### Computed band gap and volume per atom for crystals that contain potassium

The following table holds band gap and volume per atom of 7 crystals that contain potassium, as computed with HSE06 in VASP 6.6.1. The column of mean atomic mass comes from the chemical formula alone.

```
crystal         structure  band gap (eV)  mean atomic mass (u)  volume per atom (Å³)
KI            zinc blende            4.9                 83.00                  62.4
KBr           zinc blende            5.4                 59.50                  50.9
KI              rock salt            4.9                 83.00                  45.6
K2S          antifluorite            3.3                 36.75                  34.0
KCl             CsCl type            6.2                 37.27                  27.7
KF              rock salt            8.1                 29.05                  19.5
KTaO3    cubic perovskite            3.5                 53.61                  12.7
```

The mean atomic mass and the volume per atom tend to rise together here: a higher mean atomic mass usually comes with a larger volume per atom. Compare KTaO3 with K2S: the mean atomic mass of KTaO3 is higher (53.61 u against 36.75 u), and still its volume per atom is smaller, at 12.7 Å³ against 34.0 Å³. For the volume per atom, KI (zinc blende) leads the table with 62.4 Å³, and KTaO3 comes last with 12.7 Å³.